This memo covers 12 crystals of space group C2/m that contain oxygen. Their net spin moment per atom and band gap were calculated with the unnamed code using HSE06, and the results are tabulated below. The crystal structures were relaxed beforehand with PBE. The mean atomic mass is not a calculated result: it follows directly from the chemical formula.

```
crystal    mean atomic mass (u)  net moment per atom (μB)  band gap (eV)
LiCrO2                       23                     0.000          4.733
Mn2P2O7                      26                     0.909          4.408
NaMnO2                       27                     1.000          3.543
NaFeO2                       28                     0.000          2.910
V2Mn2O7                      29                     0.909          1.382
KCrO2                        31                     0.000          4.653
MgNiPd2O4                    45                     0.061          0.000
CrAgO2                       48                     0.000          2.861
MnNiPd2O4                    49                     0.636          0.000
FeNiPd2O4                    49                     0.311          0.000
CoNiPd2O4                    49                     0.185          0.000
Nb2WMoO8                     49                     0.125          0.000
```

The band gap and the net spin moment per atom do not appear to be related in any consistent way here. For the 4 entries that contain manganese, the mean net spin moment per atom is 0.864 μB. The remaining entries have a mean of 0.085 μB.